# Calculated Debye temperature, bulk modulus and Poisson's ratio of crystals of space group Immm

The table below summarises the Debye temperature, bulk modulus and Poisson's ratio of 12 crystals of space group Immm. All values were obtained from SevenNet-0 calculations performed in SevenNet.

| crystal | elastic Debye temperature (K) | bulk modulus (GPa) | Poisson's ratio |
|---|---|---|---|
| SrLa3Bi2 | 112 | 40.2 | 0.400 |
| Sr3LaBi2 | 123 | 24.8 | 0.337 |
| Li2Ag2SO | 219 | 46.7 | 0.378 |
| Mn5In6Co | 236 | 60.9 | 0.310 |
| Co4Ni | 401 | 145.8 | 0.308 |
| Ta2CrC3 | 480 | 295.8 | 0.325 |
| Mn5CoSi6 | 488 | 204.2 | 0.363 |
| VSn3O8 | 496 | 171.9 | 0.317 |
| Hf2TiC3 | 551 | 254.2 | 0.255 |
| TaNbAl2O8 | 629 | 205.8 | 0.286 |
| HfTi2C3 | 631 | 246.1 | 0.261 |
| Ti5CN4 | 839 | 285.4 | 0.272 |

In broad terms, the Debye temperature tends to be higher where the bulk modulus is higher. Comparing Ta2CrC3 with TaNbAl2O8 illustrates a departure from the trend. With a bulk modulus of 295.8 GPa against 205.8 GPa, Ta2CrC3 might be expected to follow the pattern, yet its Debye temperature of 480 K is lower than the 629 K found for TaNbAl2O8. Ta2CrC3 shows the highest bulk modulus of the set (295.8 GPa). At the other end lies Sr3LaBi2, with 24.8 GPa.